This report covers 6 crystals that contain niobium. Their elastic constant C12, Poisson's ratio and density of states near the Fermi level were obtained from PBE calculations carried out with SIESTA.

| crystal | structure | C12 (GPa) | Poisson's ratio | DOS within 0.2 eV of the Fermi level (states/eV per atom) |
|---|---|---|---|---|
| NbAlCoRu | P4mm | 173.39 | 0.331 | 0.7 |
| NbO2 | P4_2/mnm | 236.51 | 0.324 | 0.5 |
| NbW3 | Fm-3m | 175.63 | 0.311 | 0.4 |
| NbIr3 | Cu3Au type | 224.68 | 0.242 | 0.4 |
| SrNbO3 | cubic perovskite | 88.18 | 0.289 | 0.2 |
| NbAlRu2 | Heusler | 145.16 | 0.279 | 0.1 |

A higher density of states near the Fermi level is usually found in the crystals with a higher Poisson's ratio, although not in every case. An example that breaks the trend is SrNbO3, which has a higher Poisson's ratio than NbIr3 (0.289 and 0.242) but a density of states near the Fermi level that is lower (0.2 states/eV per atom and 0.4 states/eV per atom).